### Minimum direct gaps of crystals of space group Cm

Table of minimum direct gaps for 7 crystals of space group Cm. The calculations were done in SIESTA with vdW-DF-C09. The structures used here were relaxed with PBE+D3(BJ) first. The mean atomic mass doesn't depend on the calculations at all. It follows from the formula.

| crystal | mean atomic mass (u) | minimum direct gap (eV) |
|---|---|---|
| Bi2Sb2Te3Se3 | 128 | 0.226 |
| Sb4Te3S3 | 97 | 0.577 |
| HfPt2Se5S | 111 | 0.676 |
| Ga3Se2S | 67 | 0.976 |
| WMoSe4 | 99 | 1.344 |
| Mo2SeS3 | 61 | 1.509 |
| W2SeS3 | 90 | 1.574 |

W2SeS3 comes out with the largest minimum direct gap, 1.574 eV. The smallest minimum direct gap belongs to Bi2Sb2Te3Se3, at 0.226 eV. On the whole, crystals with a larger minimum direct gap have a lower mean atomic mass, though not every pair follows this. Not every pair follows it. For HfPt2Se5S the minimum direct gap is 0.676 eV and for Sb4Te3S3 it is 0.577 eV, but the mean atomic mass of HfPt2Se5S (111 u) is higher than that of Sb4Te3S3 (97 u).